For 12 films with (010) faces that contain germanium, the work function and mean nearest-neighbour distance were calculated with PBE using Quantum ESPRESSO. The values are given below.

| crystal | crystal structure | film | work function (eV) | mean nearest-neighbour distance (Å) |
|---|---|---|---|---|
| Pt4Si2GePb(010) | – | 12 Å, Pb at the surface | 4.06 | 2.4474 |
| Ti2SiGe(010) | C2/m | 5.5 Å | 4.09 | 2.6395 |
| WSiGe(010) | Cmcm | 12.1 Å | 4.29 | 2.6061 |
| TiNiGe(010) | Pnma | 3.8 Å | 4.37 | 2.3845 |
| NiPdGe2(010) | P2_1/m | 7.1 Å | 4.48 | 2.3838 |
| Ni2SiGe(010) | P2_1/m | 5.1 Å | 4.52 | 2.2799 |
| NiPtSiGe(010) | P2_1/m | 5.4 Å | 4.69 | 2.3256 |
| PdPt4Si2Ge(010) | – | 12 Å, Pd at the surface | 4.76 | 2.3917 |
| Pd2Pt4Ge3(010) | Amm2 | 17.3 Å | 4.78 | 2.5144 |
| Si4GeC3(010) | Cm | 4.8 Å | 4.96 | 1.9136 |
| Si2GeC5(010) | Cm | 4.5 Å | 5.10 | 1.6511 |
| Ge3Pb3S2O10(010) | – | 10 Å, S at the surface | 6.18 | 2.0286 |

Mean nearest-neighbour distance and work function run roughly against each other: the crystals with a larger mean nearest-neighbour distance mostly have a smaller work function. A counterexample is given by Pd2Pt4Ge3(010) and NiPdGe2(010). Although Pd2Pt4Ge3(010) has the larger mean nearest-neighbour distance (2.5144 Å against 2.3838 Å), a larger work function is obtained for it (4.78 eV against 4.48 eV). The largest mean nearest-neighbour distance in the table is found for Ti2SiGe(010) (2.6395 Å), and the smallest mean nearest-neighbour distance for Si2GeC5(010) (1.6511 Å).